### Phonon-limited resistivity at 300 K and shear modulus of crystals that contain aluminium from calculation

The table lists 17 crystals that contain aluminium with their phonon-limited resistivity at 300 K and shear modulus, calculated with PBEsol in the unnamed code.

```json
[
  {"crystal": "Hf2Al3Rh", "structure": "R-3m", "resistivity from phonons at 300 K (μΩ cm)": 36, "shear modulus (GPa)": 90.7},
  {"crystal": "V3Al2WC2", "structure": "P3m1", "resistivity from phonons at 300 K (μΩ cm)": 17, "shear modulus (GPa)": 139.3},
  {"crystal": "Al2CoCu", "structure": "Heusler", "resistivity from phonons at 300 K (μΩ cm)": 10, "shear modulus (GPa)": 70.4},
  {"crystal": "TiTa3Al2C2", "structure": "P3m1", "resistivity from phonons at 300 K (μΩ cm)": 21, "shear modulus (GPa)": 129.5},
  {"crystal": "TaAlCoPt", "structure": "P4mm", "resistivity from phonons at 300 K (μΩ cm)": 16, "shear modulus (GPa)": 110.4},
  {"crystal": "Al3PtRu2", "structure": "P4/mmm", "resistivity from phonons at 300 K (μΩ cm)": 9, "shear modulus (GPa)": 104.7},
  {"crystal": "SrAl2", "structure": "cubic Laves", "resistivity from phonons at 300 K (μΩ cm)": 18, "shear modulus (GPa)": 39.9},
  {"crystal": "AlNiAg", "structure": "I4mm", "resistivity from phonons at 300 K (μΩ cm)": 8, "shear modulus (GPa)": 47.7},
  {"crystal": "Al2CoAg", "structure": "Heusler", "resistivity from phonons at 300 K (μΩ cm)": 14, "shear modulus (GPa)": 46.5},
  {"crystal": "Ti2Al2Cu2PtRh", "structure": "P-4m2", "resistivity from phonons at 300 K (μΩ cm)": 77, "shear modulus (GPa)": 46.9},
  {"crystal": "Al2CuIr", "structure": "Heusler", "resistivity from phonons at 300 K (μΩ cm)": 13, "shear modulus (GPa)": 50.8},
  {"crystal": "Al5Ni", "structure": "C2/m", "resistivity from phonons at 300 K (μΩ cm)": 8, "shear modulus (GPa)": 45.3},
  {"crystal": "Al3Cu", "structure": "P4/mmm", "resistivity from phonons at 300 K (μΩ cm)": 4, "shear modulus (GPa)": 53.1},
  {"crystal": "YAl2", "structure": "cubic Laves", "resistivity from phonons at 300 K (μΩ cm)": 36, "shear modulus (GPa)": 63.6},
  {"crystal": "Al3NiRhRu", "structure": "P4mm", "resistivity from phonons at 300 K (μΩ cm)": 8, "shear modulus (GPa)": 113.0},
  {"crystal": "TaAlCoCu", "structure": "P4mm", "resistivity from phonons at 300 K (μΩ cm)": 25, "shear modulus (GPa)": 86.7},
  {"crystal": "TaAl3Ru2", "structure": "P4mm", "resistivity from phonons at 300 K (μΩ cm)": 47, "shear modulus (GPa)": 109.6}
]
```

Sorting the crystals by shear modulus gives no clear pattern in their phonon-limited resistivity at 300 K. Of all entries, V3Al2WC2 has the highest shear modulus (139.3 GPa) and SrAl2 has the lowest (39.9 GPa).

Whether every crystal listed here can actually be made is not settled by these calculations, and some are purely hypothetical.